# Computed mean nearest-neighbour distance, lattice parameter c and formation energy of crystals of the NiAs type

The table lists mean nearest-neighbour distance, lattice parameter c and formation energy for 13 crystals of the NiAs type. All values were calculated with MACE-MPA-0 in MACE.

| crystal | mean nearest-neighbour distance (Å) | c (Å) | formation energy (eV/atom) |
|---|---|---|---|
| ThSi | 3.045 | 7.6803 | -0.325 |
| PtSn | 2.778 | 5.5524 | -0.591 |
| MnPd | 2.711 | 8.5616 | -0.063 |
| GaAs | 2.693 | 6.4093 | -0.029 |
| ZnSe | 2.686 | 6.2487 | -0.409 |
| CoTe | 2.625 | 5.3103 | -0.083 |
| MgS | 2.613 | 6.2042 | -1.403 |
| FeTe | 2.600 | 5.0124 | 0.041 |
| TaP | 2.509 | 6.6169 | -0.854 |
| CoNi | 2.494 | 8.1457 | 0.007 |
| ScN | 2.254 | 5.4144 | -1.685 |
| NbC | 2.246 | 5.2391 | -0.478 |
| SiC | 2.085 | 4.9138 | 0.619 |

The formation energy is highest for SiC (0.619 eV/atom). It is lowest for ScN (-1.685 eV/atom). Sorting the table by the lattice parameter c does not bring the formation energies into any clear order. Compare ZnSe and MgS. Their lattice parameter c is almost equal: 6.2487 Å and 6.2042 Å. Their formation energy is not: -0.409 eV/atom and -1.403 eV/atom.